We calculated the mean nearest-neighbour distance and lattice thermal conductivity at 300 K of 13 crystals of space group P-43m. The method was PET-MAD-S 1.6, and the runs were done in UPET. One column is different. The mean atomic mass comes from the formula, not from the calculations.

<table>
<tr><th>crystal</th><th>mean nearest-neighbour distance (Å)</th><th>mean atomic mass (u)</th><th>lattice thermal conductivity at 300 K (W/(m K))</th></tr>
<tr><td>MgCd3Se4</td><td>2.61</td><td>84.7</td><td>5.9</td></tr>
<tr><td>Mg3CdSe4</td><td>2.59</td><td>62.7</td><td>9.6</td></tr>
<tr><td>Zn4Te3S</td><td>2.49</td><td>84.5</td><td>12.9</td></tr>
<tr><td>Zn4TeS3</td><td>2.39</td><td>60.7</td><td>14.8</td></tr>
<tr><td>Ga4BiP3</td><td>2.44</td><td>72.6</td><td>15.2</td></tr>
<tr><td>MgZn3S4</td><td>2.35</td><td>43.6</td><td>19.9</td></tr>
<tr><td>Zn4SeS3</td><td>2.36</td><td>54.6</td><td>20.6</td></tr>
<tr><td>Ga3AlAs4</td><td>2.45</td><td>67.0</td><td>32.1</td></tr>
<tr><td>Ga4SbP3</td><td>2.42</td><td>61.7</td><td>34.8</td></tr>
<tr><td>Ga4AsP3</td><td>2.38</td><td>55.8</td><td>41.8</td></tr>
<tr><td>Al3BN4</td><td>1.74</td><td>18.5</td><td>103.1</td></tr>
<tr><td>B4Sb3P</td><td>2.11</td><td>54.9</td><td>150.1</td></tr>
<tr><td>B4SbP3</td><td>2.02</td><td>32.2</td><td>159.0</td></tr>
</table>

The lattice thermal conductivity at 300 K and the mean nearest-neighbour distance tend to go opposite ways. A higher lattice thermal conductivity at 300 K usually comes with a smaller mean nearest-neighbour distance. There can be exceptions. Ga3AlAs4 and Zn4TeS3 break the pattern. The lattice thermal conductivity at 300 K of Ga3AlAs4 is higher: 32.1 W/(m K) against 14.8 W/(m K). But its mean nearest-neighbour distance is larger: 2.45 Å against 2.39 Å. Now split the table. 3 crystals contain boron. Their mean lattice thermal conductivity at 300 K is 137.4 W/(m K). The others average 20.8 W/(m K).